### Overview of the calculated work function and surface energy of films that contain nitrogen

Calculations with PBEsol in the unnamed code were carried out for 11 films that contain nitrogen. The resulting work function and surface energy are summarized in the table.

```json
[
  {"crystal": "ZrTi2NbN4(11-20)", "crystal structure": "R3m", "film": "4.6 Å", "work function (eV)": 3.36, "surface energy (J/m²)": 2.853},
  {"crystal": "Sc4AlN5(100)", "crystal structure": "C2/m", "film": "9.0 Å", "work function (eV)": 3.40, "surface energy (J/m²)": 3.607},
  {"crystal": "HfNbCN(11-20)", "crystal structure": "R3m", "film": "9.5 Å", "work function (eV)": 3.41, "surface energy (J/m²)": 3.077},
  {"crystal": "Nb2AlN3(100)", "crystal structure": "C2/m", "film": "9.3 Å", "work function (eV)": 3.60, "surface energy (J/m²)": 2.877},
  {"crystal": "Zr3HfN4(100)", "crystal structure": "Imm2", "film": "7.9 Å", "work function (eV)": 3.81, "surface energy (J/m²)": 2.813},
  {"crystal": "MgMoN2(11-20)", "crystal structure": "P6_3/mmc", "film": "4.3 Å", "work function (eV)": 3.86, "surface energy (J/m²)": 3.249},
  {"crystal": "ScInN2(110)", "crystal structure": "P4/mmm", "film": "6.8 Å", "work function (eV)": 3.90, "surface energy (J/m²)": 1.064},
  {"crystal": "ZnMoN2(11-20)", "crystal structure": "P6_3/mmc", "film": "7.2 Å", "work function (eV)": 3.93, "surface energy (J/m²)": 2.725},
  {"crystal": "CrW2MoN4(010)", "crystal structure": "Cm", "film": "7.1 Å", "work function (eV)": 4.55, "surface energy (J/m²)": 2.362},
  {"crystal": "YSc2In2N5(100)", "crystal structure": "C2/m", "film": "18.7 Å", "work function (eV)": 5.06, "surface energy (J/m²)": 2.281},
  {"crystal": "GeSn2N4(010)", "crystal structure": "P2_1/m", "film": "5.0 Å", "work function (eV)": 5.73, "surface energy (J/m²)": 1.760}
]
```

Across the table, a larger work function mostly coincides with a lower surface energy. Counter to the trend, MgMoN2(11-20) shows a surface energy of 3.249 J/m², which is higher than the 2.853 J/m² found for ZrTi2NbN4(11-20), even though MgMoN2(11-20) has the larger work function (3.86 eV against 3.36 eV). For MgMoN2(11-20) and ScInN2(110), the work function is almost identical (3.86 eV against 3.90 eV), whereas the surface energy differs clearly (3.249 J/m² against 1.064 J/m²). A mean work function of 3.46 eV is obtained for the 3 crystals that contain niobium, and one of 4.28 eV for the rest.